Here are 12 crystals of four elements, and for each one we've got the effective electron mass and minimum direct gap, computed with LDA using SIESTA 5.4.2. For the structures, we started from ones relaxed with HSE06. The calculations say nothing about whether each of these crystals can be made, and some of them exist only on paper.

| crystal | electron mass (mₑ) | minimum direct gap (eV) |
|---|---|---|
| MgSnSbP (I2_12_12_1) | 0.056 | 0.37 |
| AlCdAgTe3 (Cm) | 0.072 | 0.37 |
| RbGaSbH (P3m1) | 0.045 | 0.54 |
| AlGaCu2Se4 (I-4) | 0.084 | 0.60 |
| MgSnAsP (I2_12_12_1) | 0.080 | 0.82 |
| Zn2Cd2SeS3 (R3m) | 0.111 | 1.10 |
| KMg4As2P (P4/mmm) | 0.372 | 1.47 |
| AlCdNO (Pmc2_1) | 0.215 | 1.55 |
| AlHgNO (Pmma) | 0.591 | 2.29 |
| Li2AlGaSe4 (I-4) | 0.240 | 2.49 |
| ZnAlNO (Pmc2_1) | 0.264 | 2.54 |
| MgAlNO (Pmc2_1) | 0.309 | 3.31 |

AlHgNO has the largest effective electron mass here, 0.591 mₑ. At the other end is RbGaSbH, with 0.045 mₑ. There's a general trend here: the larger the minimum direct gap, the larger the effective electron mass, more or less.

It doesn't hold for Li2AlGaSe4 compared with KMg4As2P. Its minimum direct gap is larger (2.49 eV against 1.47 eV), yet its effective electron mass, at 0.240 mₑ, is smaller than that of KMg4As2P, at 0.372 mₑ. Take the 4 crystals that contain nitrogen: mean effective electron mass 0.345 mₑ. The others: mean effective electron mass 0.133 mₑ.